# Crystals of space group Fm-3m compared by lattice parameter a, formation energy and density

Values for lattice parameter a, formation energy and density of 10 crystals of space group Fm-3m come from r2SCAN-L calculations run in VASP.

| crystal | a (Å) | formation energy (eV/atom) | density (g/cm³) |
|---|---|---|---|
| TiCu3 | 5.90 | -0.05 | 7.697 |
| YMg3 | 7.24 | -0.10 | 2.827 |
| LaMg3 | 7.44 | -0.15 | 3.417 |
| SrMg3 | 7.61 | -0.01 | 2.418 |
| Rh7Sn | 7.77 | -0.12 | 11.858 |
| Pt7Sn | 8.03 | -0.18 | 19.012 |
| CaTiF6 | 8.24 | -3.76 | 2.397 |
| CaSnF6 | 8.43 | -3.16 | 3.020 |
| CaHfF6 | 8.48 | -4.01 | 3.627 |
| CaZrF6 | 8.52 | -3.95 | 2.633 |

The lattice parameter a and the formation energy tend to move in opposite directions: larger lattice parameter a, lower formation energy. One exception is SrMg3. Its lattice parameter a is larger than that of YMg3 (7.61 Å vs 7.24 Å), but its formation energy is higher (-0.01 eV/atom vs -0.10 eV/atom). In the series CaTiF6 8.24 Å, CaZrF6 8.52 Å, CaHfF6 8.48 Å, the lattice parameter a neither rises nor falls all the way. At 8.52 Å, the lattice parameter a of CaZrF6 is the largest here. The lattice parameter a of TiCu3, 5.90 Å, is the smallest.